## Crystals that contain aluminium: mean nearest-neighbour distance and density

The following table contains calculated values of mean nearest-neighbour distance and density for 13 crystals that contain aluminium. The calculations were carried out in Quantum ESPRESSO with PBE. The mean atomic mass in the table is not a result of the calculations. It follows directly from the formula.

```
crystal,structure,mean atomic mass (u),mean nearest-neighbour distance (Å),density (g/cm³)
AlN,P6_3/mmc,20,1.91,3.405
GaAlN2,I-42d,31,1.92,4.618
Al2CoO4,spinel,25,1.94,4.298
AlGa5N6,R3,38,1.94,5.495
YAlO3,P6_3/mmc,33,1.95,4.525
AlGaInN3,I4mm,42,2.02,6.259
Al4Sb3P,P-43m,63,2.54,3.804
Al3Ni,R-3m,35,2.56,3.976
YAl2Ge2,P-3m1,58,2.64,4.544
Ti7Al4Ru3,P4mm,53,2.71,5.644
La2Al8Ni,P4/mmm,50,2.83,4.174
Al3Au,Cu3Au type,69,2.86,6.941
Al6AgAu,P4/mmm,58,2.87,5.777
```

When the crystals are compared in pairs, the one with the higher mean atomic mass usually also has the larger mean nearest-neighbour distance. The trend does not hold everywhere. Compared with La2Al8Ni, Al4Sb3P has a higher mean atomic mass (63 u against 50 u), but its mean nearest-neighbour distance is smaller (2.54 Å against 2.83 Å). A second case of this kind is given by AlGaInN3 and Al3Ni. The mean atomic mass is 42 u for AlGaInN3 and 35 u for Al3Ni, so it is higher for AlGaInN3. The mean nearest-neighbour distance, however, is 2.02 Å for AlGaInN3 and 2.56 Å for Al3Ni, which means that it is smaller for AlGaInN3. The smallest mean nearest-neighbour distance in this set, 1.91 Å, belongs to AlN, and the largest mean nearest-neighbour distance, 2.87 Å, belongs to Al6AgAu.